Calculations with PBEsol, carried out in Quantum ESPRESSO, gave the defect formation energy and maximum gap near the Fermi level of 14 point defects in crystals that contain zinc shown in the table.

```
crystal      crystal structure                                                               defect  defect formation energy (eV)  max. gap near the Fermi level (eV)
Zn2SeS                     R3m                  Zn vacancy (next to 3 S and 1 Se), cell of 27 atoms                         3.602                                 1.7
ZnBe2Cd3Te6                 P1                           Te vacancy (site 4 of 6), cell of 35 atoms                         2.882                                 1.5
MgZnRh4O8                F-43m                                  Mg-on-Rh antisite, cell of 28 atoms                        -4.691                                 0.7
ZnAlGaO4                   R3m                                  Ga-on-Al antisite, cell of 28 atoms                         2.446                                 1.8
Mg2Zn3O5                  Imm2                            O vacancy (site 1 of 3), cell of 29 atoms                         4.791                                 1.6
Mg3ZnS4                   Cmmm                                         Zn vacancy, cell of 31 atoms                         3.269                                 1.8
Mg5ZnO6                   Cmmm                            O vacancy (site 4 of 4), cell of 23 atoms                         5.611                                 1.5
MgZn4O5                     Cm                           Zn vacancy (site 3 of 4), cell of 29 atoms                         5.720                                 1.3
ZnGa6SiN8                P-42m                  N vacancy (next to 3 Ga and 1 Si), cell of 31 atoms                         4.271                                 1.2
Zn6Te5Se                  P3m1                           Te vacancy (site 1 of 5), cell of 35 atoms                         3.067                                 0.6
ZnGaTlO4                   R3m                                  Tl-on-Ga antisite, cell of 28 atoms                         3.704                                 0.2
Mg3Zn4O7                   R3m                           Zn vacancy (site 1 of 4), cell of 41 atoms                         5.718                                 1.3
ZnCdSe2                  P-4m2  Se vacancy, +3% biaxial strain in the (001) plane, cell of 31 atoms                         2.802                                 1.2
ZnS                zinc blende                                     H interstitial, cell of 33 atoms                         2.362                                 1.7
```

The defect formation energy and the maximum gap near the Fermi level did not show any consistent trend with respect to each other in this set. Defect energies were calculated for neutral defects, with atoms exchanged with the pure elements.